**Computed linear thermal expansion coefficient at 300 K, longitudinal speed of sound and Young's modulus of selected crystals of space group C2/m that contain antimony**

Listed here are the linear thermal expansion coefficient at 300 K, longitudinal speed of sound and Young's modulus of 6 crystals of space group C2/m that contain antimony, as obtained from PET-OMAD-S calculations run in UPET 0.3.1.

| crystal | linear thermal expansion at 300 K (×10⁻⁶/K) | longitudinal speed of sound (km/s) | Young's modulus (GPa) |
|---|---|---|---|
| NbSb2 | 7.81 | 4.7 | 161.16 |
| TaSb2 | 7.85 | 4.4 | 177.73 |
| BaSrMg4Sb4 | 14.64 | 4.0 | 59.69 |
| BaMg2SbAs | 14.78 | 4.2 | 67.44 |
| SrCaMg4Sb4 | 14.92 | 4.3 | 63.73 |
| Mg3Sb2 | 16.99 | 4.2 | 50.92 |

The largest linear thermal expansion coefficient at 300 K in the table belongs to Mg3Sb2, at 16.99 ×10⁻⁶/K. The smallest belongs to NbSb2, at 7.81 ×10⁻⁶/K. As a rule, the Young's modulus is lower where the linear thermal expansion coefficient at 300 K is larger, though the rule is not strict. One exception is TaSb2. Its linear thermal expansion coefficient at 300 K is larger than that of NbSb2 (7.85 ×10⁻⁶/K against 7.81 ×10⁻⁶/K), and still its Young's modulus, at 177.73 GPa, is higher than that of NbSb2, at 161.16 GPa.